For 13 crystals of space group Imm2, we calculated the mean nearest-neighbour distance, maximum zone-centre phonon frequency without LO shift and minimum optical phonon frequency. The calculations used PET-MAD-S 1.6 and were carried out in UPET.

| crystal | mean nearest-neighbour distance (Å) | max. phonon at Γ, no LO shift (cm⁻¹) | min. optical phonon at Γ (cm⁻¹) |
|---|---|---|---|
| TiMo3N2 | 2.09 | 597.9 | 157.1 |
| Al3B2As3P2 | 2.23 | 646.7 | 82.3 |
| Zr3Hf3N8 | 2.11 | 803.7 | 78.5 |
| TaNbTeC | 2.44 | 496.2 | 78.2 |
| Si2Sn | 2.44 | 467.7 | 75.5 |
| Al2Ga2InAs5 | 2.48 | 382.0 | 52.5 |
| Hf2Ti3SiCN3 | 2.16 | 641.9 | 42.4 |
| ZnCd2Te3 | 2.71 | 173.0 | 36.9 |
| ZrTiNbN3 | 2.17 | 526.0 | 29.9 |
| Sc2Ga3Sb5 | 2.70 | 246.3 | 17.3 |
| Ga2SbAsP2 | 2.45 | 335.4 | 15.6 |
| Cu2SnO3 | 1.98 | 616.5 | −37.5 |
| Li3SnC2 | 1.94 | 1903.6 | −155.9 |

Look down the table, and a pattern appears. A higher maximum zone-centre phonon frequency without LO shift generally goes with a smaller mean nearest-neighbour distance. The tendency does not hold for Al3B2As3P2 and TiMo3N2. Of the two, Al3B2As3P2 has the higher maximum zone-centre phonon frequency without LO shift, at 646.7 cm⁻¹ compared with 597.9 cm⁻¹. But its mean nearest-neighbour distance of 2.23 Å is larger than the 2.09 Å of TiMo3N2.

One more pair runs against the pattern, Zr3Hf3N8 and Cu2SnO3. Of the two, Zr3Hf3N8 has the higher maximum zone-centre phonon frequency without LO shift, 803.7 cm⁻¹ against 616.5 cm⁻¹. Its mean nearest-neighbour distance is still larger, at 2.11 Å compared with 1.98 Å for Cu2SnO3. The mean nearest-neighbour distance spans a range from 1.94 Å for Li3SnC2 to 2.71 Å for ZnCd2Te3. Imaginary phonon frequencies appear in the table as negative numbers. Their presence means the structure cannot stay stable in this form.